For 12 crystals that contain oxygen, the table gives the band gaps as calculated with AM05 in VASP. Before these calculations, the crystal structures had been relaxed with PBEsol. Mean atomic mass is fixed by the formula and is not a result of the calculations.

<table>
<tr><th>crystal</th><th>structure</th><th>band gap (eV)</th><th>mean atomic mass (u)</th></tr>
<tr><td>HfNbPb2O6</td><td>I4mm</td><td>0.0</td><td>78.18</td></tr>
<tr><td>TiGaO3</td><td>R3c</td><td>0.0</td><td>33.12</td></tr>
<tr><td>AlFe2O4</td><td>spinel</td><td>0.0</td><td>28.95</td></tr>
<tr><td>In2O3</td><td>Pnma</td><td>0.4</td><td>55.53</td></tr>
<tr><td>TaBiO4</td><td>P-4m2</td><td>1.2</td><td>75.65</td></tr>
<tr><td>TiSnPb2O6</td><td>P2_1/c</td><td>1.5</td><td>67.70</td></tr>
<tr><td>TiSiO4</td><td>I4_1md</td><td>1.5</td><td>23.32</td></tr>
<tr><td>Zr3PbO4F6</td><td>Fm-3m</td><td>2.8</td><td>47.06</td></tr>
<tr><td>HfSnO4</td><td>I4_1/a</td><td>3.1</td><td>60.20</td></tr>
<tr><td>AlAsN2O</td><td>Cc</td><td>3.3</td><td>29.18</td></tr>
<tr><td>ZnSiO3</td><td>R-3</td><td>4.0</td><td>28.29</td></tr>
<tr><td>ZrHfO4</td><td>I4_1/a</td><td>4.2</td><td>55.62</td></tr>
</table>

There is no clear link between band gap and mean atomic mass here.